**Crystals that contain indium: calculated density and volume per atom**

The table lists the density and volume per atom of 7 crystals that contain indium. We calculate all values with PBEsol+D4 in GPAW.

```
crystal,structure,density (g/cm³),volume per atom (Å³)
InTe,rock salt,7.11,28.3
In3Sb,Cu3Au type,7.60,25.5
GaInAs2,P-4m2,5.56,25.0
Nb3In,Pm-3n,9.13,17.9
InAg3,Cu3Au type,10.55,17.2
InPd,CsCl type,10.93,16.8
InRh,CsCl type,11.33,16.0
```

The table spans density values between 5.56 g/cm³, for GaInAs2, and 11.33 g/cm³, for InRh. A higher density mostly goes with a smaller volume per atom in this set. One exception is InTe: its density is higher than that of GaInAs2 (7.11 g/cm³ against 5.56 g/cm³), yet its volume per atom is larger (28.3 Å³ against 25.0 Å³). The higher density of InTe compared with GaInAs2, despite its larger volume per atom, follows from its heavier atoms: the mean atomic mass is 121.2 u for InTe and 83.6 u for GaInAs2. Density is mean atomic mass over volume per atom.